The table lists 14 films that contain bromine. For each one it gives the ionisation energy, mean nearest-neighbour distance and minimum direct gap. All values were calculated with PBEsol in VASP.

| crystal | crystal structure | film | ionisation energy (eV) | mean nearest-neighbour distance (Å) | minimum direct gap (eV) |
|---|---|---|---|---|---|
| CsSrBr3(001) | Pnma | 8.1 Å | 6.37 | 3.055 | 4.166 |
| CsPbBr3(010) | Pnma | 6.8 Å | 5.86 | 2.984 | 3.431 |
| BaSbBr(010) | Fdd2 | 5.1 Å | 3.65 | 2.907 | 0.921 |
| NaBr(110) | rock salt | 12.5 Å | 5.98 | 2.895 | 3.644 |
| Cs2SnBr6(111) | Fm-3m | 18.7 Å | 6.24 | 2.878 | 1.430 |
| Rb2Ag5Br7(110) | – | 14 Å, Rb at the surface | 1.97 | 2.837 | 1.027 |
| Ag3IBr2(110) | I4/mmm | 11.6 Å | 5.27 | 2.811 | 1.497 |
| Na4TlBrCl4(11-20) | R-3m | 4.1 Å | 6.32 | 2.679 | 4.210 |
| Ag2IBr(11-20) | R3m | 8.9 Å | 5.89 | 2.664 | 1.702 |
| RbTiPBr2(11-20) | P-6m2 | 6.3 Å | 4.62 | 2.619 | 1.428 |
| LiAg2BrCl2(11-20) | P3m1 | 5.8 Å | 6.38 | 2.457 | 2.121 |
| Li5BrCl4(010) | Immm | 5.1 Å | 6.31 | 2.443 | 4.901 |
| CuAgBr2(11-20) | R3m | 6.1 Å | 5.54 | 2.430 | 1.443 |
| LiSbBr2F2(100) | Pmn2_1 | 3.9 Å | 6.79 | 2.146 | 3.021 |

LiSbBr2F2(100) has the highest ionisation energy in the table, with 6.79 eV. Rb2Ag5Br7(110) has the lowest ionisation energy, with 1.97 eV. Crystals with a higher ionisation energy tend to have a larger minimum direct gap as well.

Not all crystals follow it. LiSbBr2F2(100) has a higher ionisation energy than Li5BrCl4(010), 6.79 eV versus 6.31 eV. Its minimum direct gap, however, is smaller: 3.021 eV versus 4.901 eV. The mean ionisation energy is 6.49 eV for the 3 crystals that contain lithium. It is 5.25 eV for the remaining crystals.